Table: minimum direct gaps of crystals of space group P4/mmm

For 11 crystals of space group P4/mmm, we calculated the minimum direct gaps with WC, using Quantum ESPRESSO 7.5. The results are collected in the following table. For the geometry, we used structures that had already been relaxed with PBE. The column with the mean atomic mass needs no calculation, since the formula alone determines it.

| crystal | mean atomic mass (u) | minimum direct gap (eV) |
|---|---|---|
| BaCaZr2O6 | 45.59 | 3.5 |
| Li6Se2ICl | 36.19 | 3.4 |
| LaLuAl2O6 | 46.38 | 3.3 |
| CsYHf2O6 | 67.48 | 3.2 |
| TiSnPb2O6 | 67.70 | 2.2 |
| NaLaTi2O6 | 35.36 | 2.1 |
| Sr2HfTiO6 | 49.76 | 2.1 |
| Ba2TiSnO6 | 53.72 | 1.8 |
| Ba2TaGaO6 | 62.13 | 1.8 |
| CsYTi2O6 | 41.35 | 1.7 |
| Mg2TeS | 52.07 | 1.2 |

The largest minimum direct gap in the table belongs to BaCaZr2O6, with 3.5 eV, and the smallest to Mg2TeS, with 1.2 eV. There is no clear connection between the minimum direct gap and the mean atomic mass of these crystals.